Quasiparticle mass enhancement and Sommerfeld coefficient were calculated for 6 crystals of space group Pm-3n that contain molybdenum with PBEsol+DMFT in w2dynamics and are collected below. Relaxation was done separately, with r2SCAN. DMFT describes the paramagnet at 600 K.

| crystal | mass enhancement | Sommerfeld coefficient γ (mJ/(K²·mol of atoms)) |
|---|---|---|
| IrMo3 | 1.111 | 3.3 |
| Mo3Si | 1.093 | 1.2 |
| PtMo3 | 1.125 | 3.0 |
| AlMo3 | 1.103 | 1.1 |
| Mo3Sn | 1.119 | 1.6 |
| RhMo3 | 1.171 | 3.8 |

In most rows a larger Sommerfeld coefficient goes with a larger quasiparticle mass enhancement. Counterexample: Sommerfeld coefficient of IrMo3 is larger than that of PtMo3 (3.3 mJ/(K²·mol of atoms), 3.0 mJ/(K²·mol of atoms)), yet the quasiparticle mass enhancement of IrMo3 is smaller (1.111, 1.125). RhMo3 has the largest quasiparticle mass enhancement in the table, 1.171. Mo3Si has the smallest, 1.093.